Maximum gap near the Fermi level, defect formation energy and maximum shift of a host atom in point defects in crystals that contain cadmium

The maximum gap near the Fermi level, defect formation energy and maximum shift of a host atom of 11 point defects in crystals that contain cadmium were calculated with r2SCAN+D3(BJ)-ATM, using the unnamed plane-wave code, and are collected in the table.

| crystal | crystal structure | defect | max. gap near the Fermi level (eV) | defect formation energy (eV) | max. shift of a host atom (Å) |
|---|---|---|---|---|---|
| Be4CdSe2S3 | R3m | O interstitial, cell of 41 atoms | 2.19 | -0.222 | 0.42 |
| ScInCdO4 | R3m | Sc-on-Cd antisite, cell of 49 atoms | 2.02 | -5.413 | 0.24 |
| CdO | P4_2/mnm | O interstitial, cell of 33 atoms | 0.37 | 0.889 | 0.86 |
| Cd3Hg2Se2S3 | R3m | Hg-on-Se antisite (next to 4 Hg), cell of 40 atoms | 0.71 | 2.068 | 0.56 |
| CdS | zinc blende | H interstitial, cell of 33 atoms | 1.56 | 2.077 | 0.37 |
| Cd2SnO4 | Pbam | Cd interstitial, cell of 29 atoms | 0.66 | 4.510 | 0.33 |
| Zn5Cd2Se2S5 | R3m | O interstitial, cell of 43 atoms | 1.77 | 0.325 | 0.56 |
| BeCd3Se2S2 | Cmm2 | F interstitial, cell of 33 atoms | 1.74 | -1.949 | 2.05 |
| MgCdSeS | P3m1 | S-on-Se antisite, cell of 36 atoms | 2.03 | -0.346 | 0.12 |
| Zn5CdTeSe5 | Cm | Se interstitial, cell of 37 atoms | 1.46 | 1.904 | 1.04 |
| BaCdPF | P4/nmm | F vacancy, cell of 31 atoms | 1.15 | 6.756 | 0.10 |

A larger maximum gap near the Fermi level generally goes with a lower defect formation energy in this set. Comparing the H interstitial in CdS with the O interstitial in CdO gives a counterexample. The maximum gap near the Fermi level of the H interstitial in CdS (1.56 eV) exceeds that of the O interstitial in CdO (0.37 eV), while the defect formation energy of the H interstitial in CdS (2.077 eV) is higher than that of the O interstitial in CdO (0.889 eV). The Sc-on-Cd antisite in ScInCdO4 and the S-on-Se antisite in MgCdSeS have nearly the same maximum gap near the Fermi level (2.02 eV and 2.03 eV), but their defect formation energy differs clearly: -5.413 eV against -0.346 eV. The defects are neutral, and their energies refer to atoms exchanged with the pure elements.